### Table of effective hole mass, mean nearest-neighbour distance and effective electron mass for crystals that contain germanium

Here is a table of 6 crystals that contain germanium with their effective hole mass, mean nearest-neighbour distance and effective electron mass, all calculated with PBE in CP2K 2026.2.

| crystal | structure | hole mass (mₑ) | mean nearest-neighbour distance (Å) | electron mass (mₑ) |
|---|---|---|---|---|
| Sc2GeTe2S2 | I-4m2 | 0.264 | 2.694 | 0.460 |
| GeSnO4 | P6_3 | 3.027 | 1.793 | 0.452 |
| ZrGe3O8 | C222 | 2.873 | 1.945 | 0.374 |
| GeO2 | Pccn | 2.954 | 1.750 | 0.399 |
| Ge3SnF8 | C2 | 1.906 | 1.970 | 0.952 |
| HfSi2GeO8 | P222_1 | 2.060 | 1.826 | 0.441 |

Crystals with a larger effective hole mass tend to have a smaller mean nearest-neighbour distance, though this is a tendency rather than a strict rule. GeSnO4 goes against this. Its effective hole mass is larger than that of GeO2 (3.027 mₑ against 2.954 mₑ), yet its mean nearest-neighbour distance is larger (1.793 Å against 1.750 Å). Looking at the mean nearest-neighbour distance, the range runs from 1.750 Å for GeO2 up to 2.694 Å for Sc2GeTe2S2.